**Computed electron affinity, band gap and ionisation energy for films that contain silicon**

This table covers 6 films that contain silicon. The electron affinity, band gap and ionisation energy shown for each were computed with rVV10, and the runs were done in VASP 6.6.1. Before these calculations, all structures had been relaxed with PBEsol.

```
crystal	crystal structure	film	electron affinity (eV)	band gap (eV)	ionisation energy (eV)
In2Si2O7(110)	C2/m	15.6 Å	5.16	2.251	7.4
CdCu2SiTe4(100)	I-42m	15.2 Å	4.68	0.585	5.3
SiGe5C6(10-10)	P31m	14.3 Å	4.25	0.338	4.6
Ti2SiO3(11-20)	–	8 Å, Si at the surface	3.90	0.386	4.3
SiO2(101)	rutile	11.3 Å	3.43	3.725	7.2
SiGeSn(010)	Cm	4.2 Å, H-capped	3.25	1.788	5.0
```

In this table, SiO2(101) has the largest band gap, at 3.725 eV, and SiGe5C6(10-10) the smallest, at 0.338 eV. There is a tendency for the band gap and the ionisation energy to rise together, so a larger band gap usually comes with a higher ionisation energy. One exception is Ti2SiO3(11-20), with a band gap of 0.386 eV and an ionisation energy of 4.3 eV, compared with SiGe5C6(10-10), with a band gap of 0.338 eV and an ionisation energy of 4.6 eV. Its band gap is larger, but its ionisation energy is lower. If we split the table, the 3 crystals that contain oxygen come to a mean band gap of 2.121 eV, compared with 0.904 eV for the remaining ones.